## The work function and density of states near the Fermi level of sheets that contain selenium

For 9 sheets that contain selenium, the table gives the work function and density of states near the Fermi level. These are calculated values, obtained with optB88-vdW in CP2K. The structures used here come from an earlier relaxation with PBE+D3(BJ).

| crystal | form | work function (eV) | DOS within 0.2 eV of the Fermi level (states/eV per atom) |
|---|---|---|---|
| ReWSe4 | 2 layers | 4.3 | 0.4 |
| ReMoSe4 | single layer | 4.4 | 0.4 |
| HfTaSe4 | single layer | 5.0 | 0.4 |
| Ta2PdSe6 | single layer | 5.2 | 0.1 |
| Ta2PdSe5 | 2 layers | 5.2 | 0.2 |
| Zr3TaSe8 | single layer | 5.3 | 0.3 |
| TaMoSe4 | single layer | 5.5 | 0.6 |
| NbSe2 | 3 layers | 5.8 | 0.9 |
| YNbSe4 | single layer | 6.0 | 0.2 |

Of all the crystals listed, NbSe2 has the highest density of states near the Fermi level (0.9 states/eV per atom) and Ta2PdSe6 the lowest (0.1 states/eV per atom). Across the table, the density of states near the Fermi level does not follow the work function in any obvious way.